We calculated formation energy, mean nearest-neighbour distance and density for 10 crystals of space group Amm2 with r2SCAN, running VASP. The values follow.

```
crystal      formation energy (eV/atom)  mean nearest-neighbour distance (Å)  density (g/cm³)
Th3Co3Sn2Pb                     -0.3974                                 2.80             11.4
IrRu5WMo                        -0.1465                                 2.68             14.4
Ta3Nb3Si4                       -0.6372                                 2.53              9.8
Cu8SbAs3                         0.0167                                 2.49              8.1
Y4ZrHfO10                       -3.8897                                 2.12              5.2
Sr3ZrHfTiO9                     -3.5971                                 2.13              6.0
Hf3Nb5C7N                       -1.0012                                 2.24              9.8
GaCuS2                          -0.6219                                 2.27              4.4
TiAlRu                          -0.4742                                 2.58              6.3
Nb6SiC2N3                       -0.6306                                 2.26              7.4
```

Where the formation energy is higher, the mean nearest-neighbour distance is mostly larger too. The tendency fails for Cu8SbAs3 and Th3Co3Sn2Pb: formation energy 0.0167 eV/atom against -0.3974 eV/atom, mean nearest-neighbour distance 2.49 Å against 2.80 Å. The crystal with the higher formation energy, Cu8SbAs3, has the smaller mean nearest-neighbour distance. GaCuS2 and Ta3Nb3Si4 are also an exception: GaCuS2 has the higher formation energy (-0.6219 eV/atom against -0.6372 eV/atom), yet its mean nearest-neighbour distance is smaller (2.27 Å against 2.53 Å). For the 3 crystals that contain hafnium, the formation energy averages -2.8293 eV/atom. The remaining crystals average -0.4130 eV/atom. Formation energy ranges from -3.8897 eV/atom for Y4ZrHfO10 to 0.0167 eV/atom for Cu8SbAs3.